**Sheets that contain tin: band gap and mean nearest-neighbour distance**

The table lists the band gap and mean nearest-neighbour distance of 10 sheets that contain tin, calculated with PBEsol in GPAW.

| crystal | band gap (eV) | mean nearest-neighbour distance (Å) |
|---|---|---|
| Hf2Sn2Te3Se4S | 0.000 | 2.682 |
| HfSnSe3S | 0.000 | 2.610 |
| HfSnTe2Se2 | 0.000 | 2.727 |
| Ta3SnSe8 | 0.000 | 2.598 |
| SnBiSbSe4 | 0.436 | 2.870 |
| HfSn2S6 | 0.969 | 2.564 |
| Pt2SnTeSe3S2 | 1.052 | 2.479 |
| ZnSnS2 | 1.517 | 2.417 |
| MgGe2SnO4 | 2.300 | 2.030 |
| ZnGeSn2O4 | 2.510 | 2.011 |

The 6 crystals that contain selenium have a mean band gap of 0.248 eV. The others average 1.824 eV. A larger mean nearest-neighbour distance mostly goes with a smaller band gap. Compared with HfSnSe3S, SnBiSbSe4 has the larger mean nearest-neighbour distance (2.870 Å against 2.610 Å) and still the larger band gap (0.436 eV against 0.000 eV).